Density and formation energy of crystals of space group P-3m1, as calculated

The table below lists 12 crystals of space group P-3m1 with their density and formation energy. All of these values come from PET-MAD-S 1.6 calculations run in UPET.

| crystal | density (g/cm³) | formation energy (eV/atom) |
|---|---|---|
| Cs2HfF6 | 5.3 | -3.7374 |
| K3Mg2CdF9 | 3.6 | -3.3049 |
| K2GeF6 | 3.5 | -3.0226 |
| KTiS2 | 3.1 | -1.5887 |
| Al3Pt2 | 9.8 | -1.0739 |
| Mg3As2 | 3.5 | -0.7623 |
| CaPb2P2 | 6.2 | -0.6210 |
| CaZn2N2 | 5.4 | -0.5772 |
| CaBe2Sb2 | 4.5 | -0.4149 |
| Ti3Be2Ga | 4.7 | -0.2489 |
| Nb2Mo | 9.0 | -0.0404 |
| Si3C | 2.4 | 0.8760 |

The density spans from 2.4 g/cm³ for Si3C up to 9.8 g/cm³ for Al3Pt2. If you look for a relation between the formation energy and the density here, you won't find a clear one. Group the crystals into those that contain potassium, 3 of them, and the others. The mean density is 3.4 g/cm³ for the first group and 5.6 g/cm³ for the second.